**Minimum direct gaps of crystals that contain oxygen**

In this section I turn to 12 crystals that contain oxygen. Their minimum direct gaps, as listed below, come from calculations with mBJ that I carried out in VASP. I did not relax the structures with the method used for the properties but beforehand, with PBEsol. Unlike the other columns, the mean atomic mass requires no calculation of the kind described here, since it is fixed by the formula.

| crystal | structure | mean atomic mass (u) | minimum direct gap (eV) |
|---|---|---|---|
| Lu2O3 | P-3m1 | 79.59 | 6.065 |
| SrHfO3 | I4/mcm | 62.82 | 5.712 |
| CaTeO4 | P6_222 | 38.61 | 4.821 |
| SiGeO4 | P2_1/c | 27.45 | 4.706 |
| ZrO2 | rutile | 41.07 | 4.600 |
| HfSn3O8 | C222 | 55.22 | 4.393 |
| Sr2HfTiO6 | Amm2 | 49.76 | 4.050 |
| ZrHfPb2O6 | Pmm2 | 78.01 | 3.727 |
| Zr2HfTiO8 | Immm | 44.73 | 3.662 |
| ZnSnO3 | R3c | 46.42 | 2.649 |
| HfWO5 | Pmma | 63.19 | 0.740 |
| ZrCu2WO6 | R-3 | 49.81 | 0.458 |

Between minimum direct gap and mean atomic mass the table shows no evident connection.